Results for crystals of space group P4/mmm: volume per atom, net spin moment per atom and degree of spin polarisation near the Fermi level

We calculate the volume per atom, net spin moment per atom and degree of spin polarisation near the Fermi level of 13 crystals of space group P4/mmm with PBEsol, using VASP 6.6.1, and collect the values in the table below.

| crystal | volume per atom (Å³) | net moment per atom (μB) | degree of spin polarisation (%) |
|---|---|---|---|
| TiAl5AgMo | 15.4 | 0.077 | 3.2 |
| TiAl2BiO6 | 9.9 | 0.100 | 99.8 |
| BaCoCO2 | 12.4 | 0.152 | 42.8 |
| NdV2PbO5 | 11.9 | 0.495 | 58.4 |
| AlCo2Ag | 12.5 | 0.513 | 78.1 |
| Co2NiCu4Ir | 11.4 | 0.523 | 57.3 |
| FeCuPt2 | 13.4 | 0.990 | 59.6 |
| Co3PdPt2 | 12.8 | 1.104 | 68.2 |
| Co2NiPt | 11.7 | 1.163 | 63.8 |
| ZnFe2Ni | 11.4 | 1.349 | 32.3 |
| Fe2NiPd | 12.0 | 1.620 | 47.7 |
| Ho2ZnPd | 21.2 | 1.792 | 82.0 |
| Fe3Co2Pt | 11.8 | 1.965 | 53.9 |

Across the table, the volume per atom gives no clear indication of the degree of spin polarisation near the Fermi level.